## Computed outward shift of the neighbours, maximum shift of a host atom and maximum gap near the Fermi level across point defects in crystals that contain antimony

Calculations with PBEsol in the unnamed plane-wave code gave the outward shift of the neighbours, maximum shift of a host atom and maximum gap near the Fermi level shown here. The set covers 10 point defects in crystals that contain antimony.

| crystal | crystal structure | defect | mean outward shift of neighbours (Å) | max. shift of a host atom (Å) | max. gap near the Fermi level (eV) |
|---|---|---|---|---|---|
| GeSb2Te4 | – | Te-on-Ge antisite, sheet, cell of 28 atoms | 0.5 | 0.971 | 0.3 |
| CdSbS2Br | C2/m | Br vacancy, cell of 29 atoms | 0.3 | 0.309 | 1.5 |
| Na4Mg4Sb3P | Cm | Sb-on-P antisite, cell of 48 atoms | 0.2 | 0.220 | 0.5 |
| Sr2Ca2Sb2O | Imm2 | Sr-on-Ca antisite (14-fold site), cell of 35 atoms | 0.1 | 0.103 | 0.8 |
| InSbSe3 | – | Sb-on-Se antisite (next to 3 In and 3 Sb), sheet, cell of 35 atoms | 0.0 | 0.215 | 0.7 |
| ScSbTe2Se | – | Te-on-Se antisite, sheet, cell of 35 atoms | 0.0 | 0.047 | 1.0 |
| Ge2BiSbTe5 | P1 | Sb vacancy (site 2 of 2), cell of 35 atoms | 0.0 | 0.579 | 0.2 |
| Bi3SbTe5Se | – | Se-on-Bi antisite (site 1 of 3), sheet, cell of 20 atoms | 0.0 | 0.806 | 0.4 |
| Mg3Sb2 | P-3m1 | Mg vacancy (7-fold site), −1.5% biaxial strain in the (0001) plane, cell of 44 atoms | -0.2 | 0.343 | 0.4 |
| AlGaSbP | Cm | P-on-Sb antisite, −1.5% biaxial strain in the (10-10) plane, cell of 36 atoms | -0.2 | 0.222 | 0.3 |

Top of the range in maximum shift of a host atom: the Te-on-Ge antisite in GeSb2Te4, 0.971 Å. Bottom: the Te-on-Se antisite in ScSbTe2Se, 0.047 Å. In most cases, where the maximum gap near the Fermi level is larger, the maximum shift of a host atom is smaller. The trend fails for the Br vacancy in CdSbS2Br against the Sb-on-Se antisite in InSbSe3. Maximum gap near the Fermi level: 1.5 eV and 0.7 eV. Maximum shift of a host atom: 0.309 Å and 0.215 Å. The maximum shift of a host atom of the Br vacancy in CdSbS2Br is larger despite the larger maximum gap near the Fermi level. The Se-on-Bi antisite in Bi3SbTe5Se and the P-on-Sb antisite in AlGaSbP are another exception. The Se-on-Bi antisite in Bi3SbTe5Se has the larger maximum gap near the Fermi level, 0.4 eV against 0.3 eV. Yet its maximum shift of a host atom is larger, 0.806 Å against 0.222 Å. The 4 crystals that contain tellurium have a mean maximum shift of a host atom of 0.601 Å. The rest average 0.235 Å.